Computed mean nearest-neighbour distance and minimum optical phonon frequency for crystals that contain strontium

Calculations with PET-OMat-S in UPET give the mean nearest-neighbour distance and minimum optical phonon frequency of 16 crystals that contain strontium, collected in the table.

```
crystal            structure  mean nearest-neighbour distance (Å)  min. optical phonon at Γ (cm⁻¹)
SrSiGe2S5                 Cm                                2.383                          -286.82
LiSrH3      cubic perovskite                                2.059                           270.85
Sr2PCl                  R-3m                                3.065                            77.06
SrZrPd2Bi2               R3m                                2.810                            49.91
BaSrZrVO6              F-43m                                2.170                           -42.15
BaSrAl7Ge               P4mm                                2.823                            41.97
NaSr2SiI                P4mm                                3.067                            41.37
SrSnSe2                 R-3m                                3.098                            46.14
SrZrAl8                 C2/m                                2.752                            44.21
Sr2InSbS6               Pmm2                                2.573                            34.85
Sr2PH                   P3m1                                2.721                            95.09
NaSrIn2              Heusler                                3.403                            56.12
Sr2CaMoO6              Fm-3m                                2.159                          -170.57
Sr2Au2SiGe              Pmm2                                2.793                            59.32
SrPt2O6                P-31m                                2.056                           111.84
SrCaTiFeO6             F-43m                                2.113                          -149.84
```

Knowing the mean nearest-neighbour distance of a crystal in this table says little about its minimum optical phonon frequency. With 3.403 Å, NaSrIn2 shows the largest mean nearest-neighbour distance. SrPt2O6 shows the smallest, with 2.056 Å.

Negative entries in the phonon table denote imaginary frequencies, which indicate that the structure is not stable in this form. These results say nothing about the synthesis of the crystals, and several of them exist only as computed structures.